Calculations with rVV10 in the unnamed plane-wave code provided the density, mean nearest-neighbour distance and band gap of 7 crystals that contain barium, which are summarized in the table below. The mean atomic mass listed in the table is not a calculated result. It follows directly from the chemical formula.

| crystal | structure | mean atomic mass (u) | density (g/cm³) | mean nearest-neighbour distance (Å) | band gap (eV) |
|---|---|---|---|---|---|
| Ba3ZrTi2O9 | Cmm2 | 50 | 5.872 | 2.13 | 2.14 |
| Ba2TiRuO6 | P4/mmm | 52 | 6.554 | 2.17 | 0.00 |
| BaZrO3 | I4/mcm | 55 | 6.040 | 2.27 | 3.24 |
| BaSrZrSnO6 | F-43m | 53 | 6.039 | 2.26 | 3.90 |
| BaMg2Ge2 | I4/mmm | 66 | 4.312 | 2.92 | 0.00 |
| Ba2NbBiO6 | Pmm2 | 67 | 6.206 | 2.15 | 1.44 |
| BaI2 | R-3m | 130 | 4.350 | 3.47 | 3.15 |

For these crystals, knowing the mean nearest-neighbour distance says little about the band gap.